## Computed effective electron mass, mean nearest-neighbour distance and effective hole mass of crystals of space group P3m1 that contain sulfur

For 13 crystals of space group P3m1 that contain sulfur, we calculated the effective electron mass, mean nearest-neighbour distance and effective hole mass with PBEsol, using ABINIT 10.8.3. The results are collected in the table.

```
crystal       electron mass (mₑ)  mean nearest-neighbour distance (Å)  hole mass (mₑ)
MgZn2S3                     0.19                                2.336             0.4
Zn3CdSeS3                   0.14                                2.360             0.3
Zn3HgSeS3                   0.10                                2.363             0.3
Zn3CdSe2S2                  0.12                                2.381             0.3
Zn3HgSe2S2                  0.08                                2.383             0.2
Mg2ZnCdS4                   0.20                                2.408             0.6
MgZn2TeS2                   0.15                                2.411             0.3
MgCd2S3                     0.16                                2.484             0.4
MgCdSeS                     0.16                                2.497             0.5
LiSbS2                      0.85                                2.506             0.1
ZnCd5Se4S2                  0.07                                2.538             0.2
MgCd5Se4S2                  0.10                                2.571             0.3
Zn2Pb2TeSe2S                0.37                                2.575             0.5
```

The effective electron mass and the mean nearest-neighbour distance vary here without any evident relation to each other. The largest mean nearest-neighbour distance in the table belongs to Zn2Pb2TeSe2S and the smallest mean nearest-neighbour distance to MgZn2S3.